# Table of lattice parameter a and density for crystals of space group P-3m1 that contain selenium

For 6 crystals of space group P-3m1 that contain selenium we computed the lattice parameter a and density at the optB88-vdW level in VASP 6.6.1. The results are given in the following table.

```
crystal    a (Å)  density (g/cm³)
Pb3Te2Se   4.551            7.943
Pb3SeS2    4.280            7.637
HgPb2SeS2  4.212            8.086
Sn3SeS2    4.183            5.341
CdPb2SeS2  4.166            7.243
Ga2TeSe    3.982            5.058
```

The largest lattice parameter a in the table belongs to Pb3Te2Se (4.551 Å), and the smallest to Ga2TeSe (3.982 Å). As a rule of thumb for this table, the higher the density, the larger the lattice parameter a, although the trend is not strict. For HgPb2SeS2 against Pb3Te2Se it works the other way: the higher density belongs to HgPb2SeS2 (8.086 g/cm³ against 7.943 g/cm³), but the lattice parameter a of HgPb2SeS2 is smaller (4.212 Å against 4.551 Å).